# Computed entropy at 298 K and volume per atom for crystals of space group Pm-3m

The table lists the entropy at 298 K and volume per atom of 17 crystals of space group Pm-3m. All values were calculated with PBEsol in VASP 6.6.1.

```
crystal   entropy at 298 K (J/(K·mol of atoms))  volume per atom (Å³)
HfTi3C4                                      14                10.556
Sc3InN                                       26                17.269
ZnNi3C                                       30                10.316
Ti3NbH8                                      10                 7.162
La4Bi3Sb                                     46                34.789
Ca3SbN                                       30                22.271
Hf3TiN4                                      21                10.908
Ta3NbC4                                      19                10.973
Ni3IrSi8                                     22                13.543
YSc3Sb4                                      36                25.648
Ba3SrTe4                                     49                40.556
LaPb3Te4                                     54                33.787
MgNi3C                                       27                10.749
Ti3NbC4                                      14                10.210
SrCa3O4                                      23                14.539
Sc3InB                                       31                19.954
Sr3CaTe4                                     45                35.034
```

There is a tendency for the volume per atom to increase with the entropy at 298 K. The tendency does not hold for ZnNi3C and Ni3IrSi8. Although the entropy at 298 K of ZnNi3C is higher (30 J/(K·mol of atoms) against 22 J/(K·mol of atoms)), its volume per atom is smaller (10.316 Å³ against 13.543 Å³). The highest entropy at 298 K in the table is that of LaPb3Te4, 54 J/(K·mol of atoms). The lowest is that of Ti3NbH8, 10 J/(K·mol of atoms).